Effective electron mass, formation energy, density and band gap across crystals of space group P-1 that contain oxygen

I ran r2SCAN+D3(BJ) calculations in the unnamed plane-wave code on 11 crystals of space group P-1 that contain oxygen, and the table below collects their effective electron mass, formation energy, density and band gap.

```
crystal      electron mass (mₑ)  formation energy (eV/atom)  density (g/cm³)  band gap (eV)
H2C10SO2F4                1.067                     -0.4925            1.979          3.242
H2SeC10O2F4               1.079                     -0.4565            2.287          3.159
SiGe2SnO8                 0.291                     -2.0865            6.127          2.803
TeH2C10O2F4               1.103                     -0.4269            2.552          2.853
PH13C16O2                 2.227                     -0.1672            1.482          1.296
H3C4S2NO                  1.005                     -0.2041            1.794          1.299
H16C11O2                  1.006                     -0.1956            1.295          3.147
H5C5N3O                   2.192                     -0.1976            1.574          2.525
PH2C8OF3                  3.302                     -0.4261            1.897          1.551
TeH5C9ClO                 3.007                     -0.0978            2.371          1.008
SiGeSn2O8                 0.273                     -2.0953            6.378          2.505
```

I see a tendency for a higher formation energy to go with a lower density. It is not without exceptions. TeH5C9ClO and H3C4S2NO do not fit the tendency. With -0.0978 eV/atom against -0.2041 eV/atom, TeH5C9ClO has the higher formation energy, while its density of 2.371 g/cm³ is higher than the 1.794 g/cm³ of H3C4S2NO. Of all entries, SiGeSn2O8 shows the highest density, 6.378 g/cm³. At the other end is H16C11O2, with 1.295 g/cm³.